### Calculated minimum direct gaps of crystals of three elements

For this report I calculated the minimum direct gaps of 7 crystals of three elements with HSE06@PBE, using GPAW, and the results are collected in the table. All structures were taken from an earlier relaxation with PBE. Unlike the other columns, the mean atomic mass comes from the formula and not from the calculations.

```
crystal      structure  mean atomic mass (u)  minimum direct gap (eV)
Zr2SeO3           Pmm2                 51.57                      2.9
Ge3Sn3N8          Imm2                 49.01                      1.3
Na5LiF6           C2/m                 19.66                      8.5
NaLiS     half-Heusler                 20.66                      4.0
Na2SeO            P31m                 35.24                      2.4
LiNbO3            R-3c                 29.57                      4.5
Na3AsS4        P-42_1c                 34.02                      2.5
```

Crystals with a higher mean atomic mass mostly have a smaller minimum direct gap, though this is a tendency and not a strict rule. For Zr2SeO3 and Na2SeO, the relation is reversed. The mean atomic mass of Zr2SeO3 is higher (51.57 u against 35.24 u), but its minimum direct gap is larger (2.9 eV against 2.4 eV). The mean minimum direct gap is 5.7 eV among the 3 crystals that contain lithium and 2.3 eV among those that do not.